**Computed lattice parameter c and elastic constant C12 across crystals of space group I-4**

For 10 crystals of space group I-4, the lattice parameter c and elastic constant C12 were calculated with LDA using GPAW, and the results are collected in the following table.

\begin{tabular}{lrr}
\hline
crystal & c (Å) & C12 (GPa) \\
\hline
BPSe4 & 8.446 & 1 \\
HgAl2Se4 & 10.693 & 27 \\
Al2CdSe4 & 10.671 & 27 \\
AlInCdSe4 & 11.208 & 31 \\
ZnAl2Se4 & 10.735 & 34 \\
MgZnCd2Te4 & 12.572 & 40 \\
MgZnCdHgTe4 & 12.587 & 40 \\
ZnGaInSe4 & 11.203 & 42 \\
GaCu2BSe4 & 10.381 & 73 \\
Mg2SiSnN4 & 8.737 & 112 \\
\hline
\end{tabular}

As far as this table shows, the lattice parameter c cannot be told from the elastic constant C12. Mg2SiSnN4 has the highest elastic constant C12 in the table, 112 GPa, and BPSe4 the lowest elastic constant C12, 1 GPa.